LDA calculations performed in CP2K 2026.2 provide the volume per atom, formation energy, band gap and lattice parameter c of the 6 crystals of space group P2_1/m that contain phosphorus collected here.

```json
[
  {"crystal": "Ag3SnP7", "volume per atom (Å³)": 19.0, "formation energy (eV/atom)": -0.0863, "band gap (eV)": 0.3, "c (Å)": 6.429},
  {"crystal": "Al2AsP", "volume per atom (Å³)": 21.8, "formation energy (eV/atom)": -0.2758, "band gap (eV)": 0.3, "c (Å)": 6.977},
  {"crystal": "BiP2", "volume per atom (Å³)": 21.9, "formation energy (eV/atom)": 0.1920, "band gap (eV)": 0.0, "c (Å)": 7.130},
  {"crystal": "Ti3P2N2", "volume per atom (Å³)": 14.6, "formation energy (eV/atom)": -1.1807, "band gap (eV)": 0.0, "c (Å)": 7.272},
  {"crystal": "Si3P2N2", "volume per atom (Å³)": 14.0, "formation energy (eV/atom)": -0.5479, "band gap (eV)": 0.0, "c (Å)": 8.280},
  {"crystal": "Ge3P2N2", "volume per atom (Å³)": 16.1, "formation energy (eV/atom)": 0.0333, "band gap (eV)": 0.3, "c (Å)": 8.867}
]
```

A higher formation energy is, for most entries, accompanied by a larger volume per atom. Ge3P2N2 and Al2AsP run counter to this tendency. With 0.0333 eV/atom, Ge3P2N2 has a higher formation energy than Al2AsP with -0.2758 eV/atom, but a smaller volume per atom: 16.1 Å³ compared with 21.8 Å³. LDA usually gives volumes slightly smaller than measured, and therefore densities that are slightly too high.